The table lists the bulk modulus, minimum optical phonon frequency and Young's modulus of 20 crystals that contain carbon, calculated with MACE-MPA-0 in MACE.

```
crystal     structure  bulk modulus (GPa)  min. optical phonon at Γ (cm⁻¹)  Young's modulus (GPa)
WSiC2           P-4m2              198.60                            194.8                  186.8
Hf3MoC4         Pm-3m              311.97                            137.1                  511.0
TaC          P6_3/mmc              283.96                            124.5                  188.5
TaMoC2          P-3m1              405.89                             94.4                  461.7
Ta3B2C           Amm2              215.00                             91.5                  260.1
ZrHfAl4C5         R3m              193.78                             90.2                  281.3
Zr2Nb4C3N3       P3m1              297.35                             80.1                  380.0
Nb2RuWC4         Pmm2              314.92                             72.2                  308.1
Sn3Pb2C5           C2               81.17                             69.9                  101.8
TaNb3C3           R3m              281.04                             68.9                  203.8
Zr2Ti2MoC5        R3m              256.31                             65.0                  406.2
Ta2Nb3CN4        P3m1              362.54                             63.7                  379.6
Si5Sn2C            Cm               66.08                             62.9                   54.9
ZrNb5CN5         P4mm              291.64                             43.4                  239.3
Rb4AuIrC4       P-3m1               36.28                             35.5                   41.1
VGaGeC           P3m1               79.87                             35.0                   62.1
Hf2Ta3CrC6         Cm              294.83                             33.5                  471.6
ZrSi4Ge4C        Imm2               75.74                             33.0                   61.8
GeSn8C           Imm2               52.81                             17.4                   42.6
Lu2CoPtC2        Pmmm              148.24                            −31.9                  180.3
```

- Of the crystals in the table, Hf3MoC4 has the highest Young's modulus at 511.0 GPa, and Rb4AuIrC4 has the lowest, at 41.1 GPa.
- There is a tendency for a higher Young's modulus to go with a higher bulk modulus.
- ZrHfAl4C5 and TaC go against this tendency. The Young's modulus of ZrHfAl4C5 is higher (281.3 GPa against 188.5 GPa), while its bulk modulus is lower: 193.78 GPa against 283.96 GPa.

Imaginary phonon frequencies appear in the table as negative values. Wherever they occur, the structure in its present form is not stable.